## Elastic constant C33, maximum zone-centre phonon frequency without LO shift and shear modulus for crystals of four elements

The elastic constant C33, maximum zone-centre phonon frequency without LO shift and shear modulus below were calculated for 20 crystals of four elements with PBEsol, using VASP.

```
crystal      structure  C33 (GPa)  max. phonon at Γ, no LO shift (cm⁻¹)  shear modulus (GPa)
Ta2WCN2           P3m1      874.7                                 720.3               256.69
HfNbW2N4          P3m1      574.3                                 645.1               133.83
Ca2ZrSnO6       P4/mmm      330.6                                 817.0                86.46
CdSiCS            P3m1      328.2                                 644.8                62.76
HfTaAlC          P-6m2      292.1                                 650.1               120.42
ZrTiCo2Bi2       P-4m2      254.6                                 251.0                62.25
In2BAsP2          P3m1      180.5                                 696.8                24.37
AlGa4InP6           R3      174.3                                 436.5                46.38
Ba2NbFeO6       P4/mmm      165.9                                 604.0                89.96
Sr2NiCuP2        P-6m2      119.7                                 308.9                47.80
GaIn3Sb2P2         R3m      107.1                                 334.5                26.88
CaAg2GeO4        I-42m      101.7                                 706.6                 8.61
MgScSe2I         I-4m2       90.2                                 294.8                12.46
NaLi2LaP2        P-3m1       83.4                                 405.0                44.89
LaSc2S4Br       P4/mmm       75.0                                 314.2                15.06
LiAg2PS4         I-42m       70.8                                 496.5                14.39
BaNaVF6           P312       65.7                                 521.0                18.88
KMnAgS2          I-4m2       49.8                                 265.0                13.39
LiIn3Sb2Te2      P-4m2       39.0                                 331.2                14.51
CaLi4MgSi2         R3m       20.0                                 402.3                17.57
```

A higher elastic constant C33 tends to go with a higher shear modulus. CaAg2GeO4 and CaLi4MgSi2 break the pattern. The elastic constant C33 of CaAg2GeO4 is higher (101.7 GPa against 20.0 GPa), but its shear modulus is lower (8.61 GPa against 17.57 GPa). Of all entries, Ta2WCN2 has the highest shear modulus (256.69 GPa) and CaAg2GeO4 the lowest (8.61 GPa). Calculations of this kind leave open whether all these crystals can be made. Some of them exist only on paper.